Density of states near the Fermi level and mean nearest-neighbour distance of crystals that contain titanium

The density of states near the Fermi level and mean nearest-neighbour distance of 11 crystals that contain titanium are tabulated below. I obtained them from calculations with r2SCAN, carried out in the unnamed code.

```json
[
  {"crystal": "Ti3Mo5 (Im-3m)", "DOS within 0.2 eV of the Fermi level (states/eV per atom)": 1.29, "mean nearest-neighbour distance (Å)": 2.7260},
  {"crystal": "TiCo2Mo (Cmmm)", "DOS within 0.2 eV of the Fermi level (states/eV per atom)": 0.99, "mean nearest-neighbour distance (Å)": 2.5888},
  {"crystal": "Ti5Ni3 (P4/mmm)", "DOS within 0.2 eV of the Fermi level (states/eV per atom)": 0.96, "mean nearest-neighbour distance (Å)": 2.5964},
  {"crystal": "MgTi (CsCl type)", "DOS within 0.2 eV of the Fermi level (states/eV per atom)": 0.76, "mean nearest-neighbour distance (Å)": 2.9001},
  {"crystal": "TiAlWC (P-6m2)", "DOS within 0.2 eV of the Fermi level (states/eV per atom)": 0.54, "mean nearest-neighbour distance (Å)": 2.2776},
  {"crystal": "TiPdSi2 (Pmmm)", "DOS within 0.2 eV of the Fermi level (states/eV per atom)": 0.45, "mean nearest-neighbour distance (Å)": 2.6250},
  {"crystal": "TiNbGe4 (F222)", "DOS within 0.2 eV of the Fermi level (states/eV per atom)": 0.34, "mean nearest-neighbour distance (Å)": 2.6277},
  {"crystal": "Ti2CN (C2/m)", "DOS within 0.2 eV of the Fermi level (states/eV per atom)": 0.32, "mean nearest-neighbour distance (Å)": 2.1274},
  {"crystal": "TiVSi4 (F222)", "DOS within 0.2 eV of the Fermi level (states/eV per atom)": 0.31, "mean nearest-neighbour distance (Å)": 2.4864},
  {"crystal": "HfTiWC3 (P3m1)", "DOS within 0.2 eV of the Fermi level (states/eV per atom)": 0.24, "mean nearest-neighbour distance (Å)": 2.2018},
  {"crystal": "TiC (WC type)", "DOS within 0.2 eV of the Fermi level (states/eV per atom)": 0.17, "mean nearest-neighbour distance (Å)": 2.2102}
]
```

Mean nearest-neighbour distance and density of states near the Fermi level broadly move together. Most crystals with a larger mean nearest-neighbour distance also have a higher density of states near the Fermi level. An example against the trend: TiNbGe4 has a larger mean nearest-neighbour distance than TiCo2Mo, 2.6277 Å compared with 2.5888 Å, and still a lower density of states near the Fermi level, 0.34 states/eV per atom compared with 0.99 states/eV per atom. TiC and Ti2CN do not follow the tendency either. With 2.2102 Å against 2.1274 Å, TiC has the larger mean nearest-neighbour distance, but its density of states near the Fermi level is lower, at 0.17 states/eV per atom compared with 0.32 states/eV per atom for Ti2CN. Ti5Ni3 and TiPdSi2 have nearly the same mean nearest-neighbour distance (2.5964 Å and 2.6250 Å) but clearly different densities of states near the Fermi level (0.96 states/eV per atom and 0.45 states/eV per atom).